For 17 films with (001) faces that contain oxygen, the ionisation energy, band gap and electron affinity were calculated with HSE06@PBE, using GPAW. The table collects the results. The structures used here come from an earlier relaxation with PBE.

| crystal | crystal structure | film | ionisation energy (eV) | band gap (eV) | electron affinity (eV) |
|---|---|---|---|---|---|
| GeO2(001) | Pa-3 | 4.8 Å | 8.83 | 2.570 | 6.3 |
| SnO2(001) | rutile | 6.5 Å | 8.34 | 2.210 | 6.1 |
| GeSnO4(001) | P2_1/c | 5.1 Å | 8.77 | 2.648 | 6.1 |
| Al4GeO8(001) | C2/m | 15.2 Å | 7.94 | 3.641 | 4.3 |
| SiO2(001) | P4_2/mnm | 6.7 Å | 8.36 | 4.251 | 4.1 |
| TaNO(001) | P2_1/c | 5.2 Å | 7.11 | 3.072 | 4.0 |
| Ag2CO3(001) | P2_1/m | 5.0 Å | 6.94 | 2.904 | 4.0 |
| MgWO4(001) | P2/c | 10.0 Å | 8.93 | 5.380 | 3.5 |
| MoPbO4(001) | I4_1/a | 6.2 Å | 8.11 | 4.576 | 3.5 |
| ZrHfO4(001) | P2_1/c | 10.8 Å | 7.73 | 5.314 | 2.4 |
| HfO2(001) | P2_1/c | 10.6 Å | 8.43 | 6.086 | 2.3 |
| ZrSO(001) | P2_13 | 11.5 Å | 5.54 | 3.237 | 2.3 |
| AlPO4(001) | P2_1 | 4.5 Å | 9.65 | 7.358 | 2.3 |
| HfSiO4(001) | P2_1/c | 7.5 Å | 7.07 | 4.931 | 2.1 |
| ZrO2(001) | – | 14 Å, O at the surface | 7.14 | 5.038 | 2.1 |
| BaWO4(001) | I4_1/a | 12.9 Å | 8.14 | 6.273 | 1.9 |
| Li2SO4(001) | P2_1/c | 8.0 Å | 8.34 | 7.410 | 0.9 |

Of all entries, AlPO4(001) shows the highest ionisation energy and ZrSO(001) the lowest ionisation energy. For these crystals, the ionisation energy and the electron affinity appear unrelated. Nearly the same ionisation energy does not mean the same electron affinity, as SiO2(001) (8.36 eV, 4.1 eV) and Li2SO4(001) (8.34 eV, 0.9 eV) show.